# Calculated density of states near the Fermi level and work function of films with (110) faces that contain bismuth

The following table summarises the density of states near the Fermi level and work function of 13 films with (110) faces that contain bismuth, each calculated with PBEsol as implemented in VASP.

| crystal | crystal structure | film | DOS within 0.2 eV of the Fermi level (states/eV per atom) | work function (eV) |
|---|---|---|---|---|
| InBi(110) | zinc blende | 11.8 Å | 0.0 | 4.105 |
| Be5Sn5Bi4Sb6(110) | – | 11 Å, Bi at the surface | 0.1 | 4.285 |
| LiBi(110) | P4/mmm | 16.5 Å | 0.3 | 3.845 |
| Al2BiSb(110) | – | 8 Å, Bi at the surface | 0.4 | 4.506 |
| CaBi2(110) | Cmcm | 9.1 Å | 0.4 | 2.762 |
| Au3Sn2Bi(110) | – | 15 Å, Bi at the surface | 0.4 | 4.238 |
| LiPd2Bi(110) | Heusler | 4.6 Å | 0.4 | 3.732 |
| NaBi(110) | – | 14 Å, Na at the surface | 0.5 | 3.148 |
| Ti2Rh2BiAs(110) | – | 8 Å, Bi at the surface | 0.5 | 4.156 |
| PbBi(110) | – | 12 Å, Pb at the surface | 0.6 | 3.877 |
| ScBi(110) | rock salt | 6.3 Å | 0.7 | 4.075 |
| Ni3Sn2Bi2(110) | C2/m | 3.9 Å | 0.7 | 4.122 |
| Ni2AuBi(110) | Heusler | 8.9 Å | 0.8 | 4.529 |

The density of states near the Fermi level does not follow the work function in any obvious way here. At the two ends of the range in density of states near the Fermi level are Ni2AuBi(110), with 0.8 states/eV per atom, and InBi(110), with 0.0 states/eV per atom.